### The mean nearest-neighbour distance, density of states near the Fermi level, work function and surface energy of films that contain molybdenum

This table holds calculated values, not measured ones: the mean nearest-neighbour distance, density of states near the Fermi level, work function and surface energy of 9 films that contain molybdenum, obtained with PBEsol in GPAW.

```
crystal	crystal structure	film	mean nearest-neighbour distance (Å)	DOS within 0.2 eV of the Fermi level (states/eV per atom)	work function (eV)	surface energy (J/m²)
RuMo(11-20)	WC type	6.9 Å	2.58	1.161	4.224	3.03
HfMoSi(010)	Pnma	5.2 Å	2.57	0.942	4.093	2.89
MoN(10-10)	NiAs type	7.5 Å	2.11	0.860	4.171	1.72
TaWMo(110)	I4mm	9.0 Å	2.66	0.763	4.682	3.24
MoGe(001)	P2_13	7.4 Å	2.51	0.695	4.255	1.99
WMoSi2(10-10)	P-3m1	10.7 Å	2.47	0.586	4.652	2.34
Fe2MoB4(001)	Immm	12.5 Å	1.94	0.509	4.689	2.74
MoSi2(001)	I4/mmm	11.7 Å	2.55	0.356	4.486	2.62
MoCS(010)	Cmc2_1	10.1 Å	1.88	0.319	4.687	-0.04
```

A higher surface energy usually goes with a larger mean nearest-neighbour distance here. The tendency does not hold for Fe2MoB4(001) and MoGe(001). The surface energy of Fe2MoB4(001) is 2.74 J/m² and that of MoGe(001) is 1.99 J/m², but the mean nearest-neighbour distance of Fe2MoB4(001), 1.94 Å, is smaller than the 2.51 Å of MoGe(001). I find the highest surface energy for TaWMo(110), 3.24 J/m², and the lowest for MoCS(010), -0.04 J/m².